This table collects the elastic constant C12 and elastic constant C13 of 10 crystals of space group P-3m1 that contain carbon. The values come from MACE-MPA-0 calculations carried out in MACE 0.3.16.

<table>
<tr><th>crystal</th><th>C12 (GPa)</th><th>C13 (GPa)</th></tr>
<tr><td>Hf5TaC4</td><td>107.59</td><td>64.71</td></tr>
<tr><td>Ti8Al2C3N3</td><td>113.35</td><td>94.59</td></tr>
<tr><td>Hf8Al2C3N3</td><td>107.51</td><td>115.55</td></tr>
<tr><td>TaNbC2</td><td>198.07</td><td>241.43</td></tr>
<tr><td>Hf5TiC2N4</td><td>157.76</td><td>173.15</td></tr>
<tr><td>Zr8Al2C3N3</td><td>99.77</td><td>99.33</td></tr>
<tr><td>Nb3CO2</td><td>194.84</td><td>191.98</td></tr>
<tr><td>NbV2B2C</td><td>173.07</td><td>206.65</td></tr>
<tr><td>HfNbC2</td><td>149.30</td><td>160.73</td></tr>
<tr><td>Ti4Al2PC</td><td>84.46</td><td>101.86</td></tr>
</table>

Where the elastic constant C13 is higher, the elastic constant C12 is mostly higher too. An exception is Ti4Al2PC. With a higher elastic constant C13 than Hf5TaC4 (101.86 GPa and 64.71 GPa), it has the lower elastic constant C12 (84.46 GPa and 107.59 GPa). Likewise, the elastic constant C13 of Hf8Al2C3N3 is higher than that of Ti8Al2C3N3 (115.55 GPa against 94.59 GPa), but its elastic constant C12, at 107.51 GPa, is lower than that of Ti8Al2C3N3 (113.35 GPa). Crystals that contain niobium, 4 in number, show a mean elastic constant C13 of 200.20 GPa, while the others show 108.20 GPa. Down the group, the elastic constant C13 rises at every step: Ti8Al2C3N3 94.59 GPa, Zr8Al2C3N3 99.33 GPa, Hf8Al2C3N3 115.55 GPa. At the two ends of the range in elastic constant C13 stand TaNbC2, with 241.43 GPa, and Hf5TaC4, with 64.71 GPa.